### Computed values: minimum optical phonon frequency and mean nearest-neighbour distance of crystals of space group R-3

UPET 0.3.1 was used with PET-OMat-S+D3(BJ) to calculate the minimum optical phonon frequency and mean nearest-neighbour distance of 18 crystals of space group R-3. The table gives the results.

| crystal | min. optical phonon at Γ (cm⁻¹) | mean nearest-neighbour distance (Å) |
|---|---|---|
| Al6TeO12 | 228.3 | 1.879 |
| Al6MoO12 | 208.8 | 1.871 |
| Li8SnO6 | 206.1 | 1.904 |
| Li8HfO6 | 202.7 | 1.909 |
| Li8ZrO6 | 197.3 | 1.911 |
| Li8PbO6 | 168.1 | 1.913 |
| ScCl3 | 79.3 | 2.492 |
| Na2MoSnO6 | 74.5 | 2.015 |
| Na2SnTeO6 | 65.7 | 2.021 |
| ZnSnS3 | 64.2 | 2.333 |
| ScInB2S6 | 62.5 | 1.964 |
| Cu2GeCl6 | 57.7 | 2.231 |
| YScB2S6 | 51.5 | 1.979 |
| HgSnS3 | 42.5 | 2.506 |
| LuScB2S6 | 39.8 | 1.973 |
| HfSn2S6 | 38.8 | 2.567 |
| KBaI3 | 23.2 | 3.422 |
| LaScB2S6 | -60.9 | 1.995 |

Crystals with a higher minimum optical phonon frequency mostly have a smaller mean nearest-neighbour distance. ScCl3 and LuScB2S6 break the tendency. With 79.3 cm⁻¹, the minimum optical phonon frequency of ScCl3 is higher than the 39.8 cm⁻¹ of LuScB2S6. Its mean nearest-neighbour distance, 2.492 Å, is larger than the 1.973 Å of LuScB2S6. A negative entry in the phonon table marks an imaginary frequency. Such a mode means the structure is unstable in this form.